### Films with (110) faces, minimum direct gap, ionisation energy and electron affinity

The table lists minimum direct gap, ionisation energy and electron affinity for 9 films with (110) faces, all computed with r2SCAN in VASP. All structures had been relaxed with PBE before these runs.

<table>
<tr><th>crystal</th><th>crystal structure</th><th>film</th><th>minimum direct gap (eV)</th><th>ionisation energy (eV)</th><th>electron affinity (eV)</th></tr>
<tr><td>SiO2(110)</td><td>I-4</td><td>18.8 Å</td><td>4.3</td><td>8.45</td><td>4.139</td></tr>
<tr><td>BN(110)</td><td>–</td><td>9 Å, B at the surface</td><td>3.3</td><td>6.91</td><td>4.013</td></tr>
<tr><td>GaN(110)</td><td>zinc blende</td><td>6.4 Å</td><td>2.0</td><td>6.01</td><td>4.168</td></tr>
<tr><td>ZnSe(110)</td><td>zinc blende</td><td>16.2 Å</td><td>2.0</td><td>6.00</td><td>3.952</td></tr>
<tr><td>AlAs(110)</td><td>–</td><td>12 Å, As at the surface</td><td>1.9</td><td>5.63</td><td>4.272</td></tr>
<tr><td>SiC(110)</td><td>zinc blende</td><td>6.2 Å, H-capped</td><td>2.9</td><td>5.36</td><td>2.496</td></tr>
<tr><td>Si(110)</td><td>diamond</td><td>5.8 Å, H-capped</td><td>1.7</td><td>5.05</td><td>3.301</td></tr>
<tr><td>Sn(110)</td><td>diamond</td><td>14.1 Å, H-capped</td><td>0.2</td><td>4.61</td><td>4.438</td></tr>
<tr><td>Sc3In2N5(110)</td><td>I4/mmm</td><td>4.6 Å</td><td>0.9</td><td>4.18</td><td>3.389</td></tr>
</table>

The minimum direct gap and the ionisation energy tend to move together: larger minimum direct gap, higher ionisation energy. SiC(110) breaks the pattern relative to GaN(110), with a larger minimum direct gap (2.9 eV vs 2.0 eV) but a lower ionisation energy (5.36 eV vs 6.01 eV). SiO2(110) tops the table in minimum direct gap with 4.3 eV, while Sn(110) sits at the bottom with 0.2 eV. Mean minimum direct gap: 3.0 eV for the 3 crystals that contain silicon, 1.7 eV for the others.